The densities of states near the Fermi level of 10 crystals that contain silicon appear in the table that follows. They come from calculations with vdW-DF, carried out in SIESTA 5.4.2. Before these calculations were made, each structure was relaxed using PBE. We should add that the mean atomic mass comes from the formula of each crystal rather than from the calculations. Whether all of these crystals can actually be made is not something these calculations reveal, and some have so far existed only on paper.

| crystal | structure | DOS within 0.2 eV of the Fermi level (states/eV per atom) | mean atomic mass (u) |
|---|---|---|---|
| TaNbSiC | R3m | 0.683 | 78.49 |
| CoIr2Si6 | P-3m1 | 0.330 | 67.99 |
| TiTaSiC | R3m | 0.609 | 67.23 |
| Ta2VSi6 | C222 | 0.394 | 64.59 |
| CoAuSi4 | R-3m | 0.345 | 61.37 |
| CoIrSi4 | P4/mmm | 0.359 | 60.58 |
| Nb2SiC | Pmmn | 0.595 | 56.48 |
| Co2NiSiGe | P-6m2 | 0.885 | 55.45 |
| Ni3PdSi4 | Pm | 0.277 | 49.35 |
| Ti2SiC | Pmmn | 0.390 | 33.96 |

Knowing the density of states near the Fermi level of a crystal in this table tells us little about its mean atomic mass.